## Point defects in crystals that contain gallium and their maximum shift of a host atom and outward shift of the neighbours

Here we have 8 point defects in crystals that contain gallium, and for each one the table lists the maximum shift of a host atom and outward shift of the neighbours, which we calculated with PET-MAD-S 1.6 in UPET.

```
crystal,crystal structure,defect,max. shift of a host atom (Å),mean outward shift of neighbours (Å)
GaInN2,P3m1,"In-on-Ga antisite, cell of 36 atoms",0.2,0.2
Ga2PN,R3m,"N-on-P antisite, cell of 28 atoms",0.3,-0.3
Al2GaAs2P,P3m1,"Al-on-As antisite (next to 1 Al and 3 Ga), cell of 24 atoms",0.1,0.0
Ga5BAs6,Pmm2,"Ga vacancy (site 1 of 3), cell of 23 atoms",0.3,-0.2
GaIn4Sb3P2,R3m,"In-on-P antisite (next to 1 Ga and 3 In), cell of 30 atoms",0.2,0.1
AlGaSbAs,R3m,"As-on-Ga antisite, cell of 28 atoms",0.1,0.1
Ga4As3P,R3m,"Ga vacancy (site 2 of 4), −0.5% biaxial strain in the (0001) plane, cell of 31 atoms",0.2,-0.2
GaIn4As5,R3m,"In vacancy (site 2 of 4), cell of 29 atoms",0.3,-0.3
```

Now compare maximum shift of a host atom with outward shift of the neighbours: crystals with a larger maximum shift of a host atom mostly have a smaller outward shift of the neighbours. Against the trend, the In-on-Ga antisite in GaInN2 has a larger maximum shift of a host atom than the Al-on-As antisite in Al2GaAs2P, 0.2 Å against 0.1 Å, and an outward shift of the neighbours that is larger, 0.2 Å against 0.0 Å.